For 9 crystals of space group I4/mmm, the net spin moment per atom and density of states near the Fermi level were computed at the AM05 level with VASP 6.6.1. The values are given in the table. The crystal structures had been relaxed with PBEsol before these calculations.

```json
[
  {"crystal": "KFe2As2", "net moment per atom (μB)": 0.27, "DOS within 0.2 eV of the Fermi level (states/eV per atom)": 0.86},
  {"crystal": "BaMn2As2", "net moment per atom (μB)": 0.70, "DOS within 0.2 eV of the Fermi level (states/eV per atom)": 0.73},
  {"crystal": "ThMn2Si2", "net moment per atom (μB)": 0.69, "DOS within 0.2 eV of the Fermi level (states/eV per atom)": 0.68},
  {"crystal": "K2CoF4", "net moment per atom (μB)": 0.43, "DOS within 0.2 eV of the Fermi level (states/eV per atom)": 0.70},
  {"crystal": "BaCo2As2", "net moment per atom (μB)": 0.02, "DOS within 0.2 eV of the Fermi level (states/eV per atom)": 0.95},
  {"crystal": "Co3Cu", "net moment per atom (μB)": 1.23, "DOS within 0.2 eV of the Fermi level (states/eV per atom)": 1.33},
  {"crystal": "ZrFe2Sn2", "net moment per atom (μB)": 1.02, "DOS within 0.2 eV of the Fermi level (states/eV per atom)": 0.86},
  {"crystal": "ZrGa2Fe2", "net moment per atom (μB)": 0.82, "DOS within 0.2 eV of the Fermi level (states/eV per atom)": 0.63},
  {"crystal": "ZrFe2Ge2", "net moment per atom (μB)": 0.38, "DOS within 0.2 eV of the Fermi level (states/eV per atom)": 1.06}
]
```

The calculations placed Co3Cu at the top of the range in density of states near the Fermi level, with 1.33 states/eV per atom, and ZrGa2Fe2 at the bottom, with 0.63 states/eV per atom. No clear relation between the net spin moment per atom and the density of states near the Fermi level was found in this table. A mean density of states near the Fermi level of 0.99 states/eV per atom was found for the 3 crystals that contain cobalt, and one of 0.80 states/eV per atom for the rest.